For 13 films that contain arsenic, the table gives minimum direct gap and ionisation energy. The values come from r2SCAN calculations run in the unnamed plane-wave code. The calculations start from structures already relaxed with PBE.

| crystal | crystal structure | film | minimum direct gap (eV) | ionisation energy (eV) |
|---|---|---|---|---|
| CuAsS(100) | Pnma | 17.1 Å | 0.287 | 4.456 |
| AlIn2As2N(100) | Imm2 | 5.8 Å | 0.308 | 4.899 |
| Ga2SbAs(11-20) | R3m | 6.4 Å | 0.688 | 4.999 |
| In5AsN4(100) | Imm2 | 5.5 Å | 0.725 | 5.115 |
| GaIn5As6(010) | Cm | 13.0 Å | 0.781 | 5.074 |
| InAs(110) | zinc blende | 10.9 Å | 0.866 | 5.108 |
| GaInAs2(11-20) | R3m | 6.3 Å | 0.994 | 5.197 |
| GaIn2As2N(100) | Imm2 | 5.9 Å | 1.030 | 5.095 |
| GaIn2Sb2As(010) | Cm | 9.0 Å | 1.091 | 4.936 |
| AlBAs2(11-20) | R3m | 9.3 Å | 1.114 | 5.154 |
| CuAgAs2S2(100) | Pmn2_1 | 5.8 Å | 1.306 | 5.165 |
| Al2AsP(11-20) | R3m | 7.9 Å | 1.817 | 5.821 |
| Ga5AsP4(11-20) | R3m | 7.9 Å | 1.919 | 5.533 |

Minimum direct gap ranges from 0.287 eV for CuAsS(100) up to 1.919 eV for Ga5AsP4(11-20). Crystals with a higher ionisation energy mostly have a larger minimum direct gap as well. In5AsN4(100) and GaIn2Sb2As(010) go against this: In5AsN4(100) has the higher ionisation energy of the two (5.115 eV against 4.936 eV), yet its minimum direct gap is smaller, 0.725 eV against 1.091 eV. Close in ionisation energy, at 4.899 eV and 4.936 eV, the crystals AlIn2As2N(100) and GaIn2Sb2As(010) are far apart in minimum direct gap, at 0.308 eV and 1.091 eV.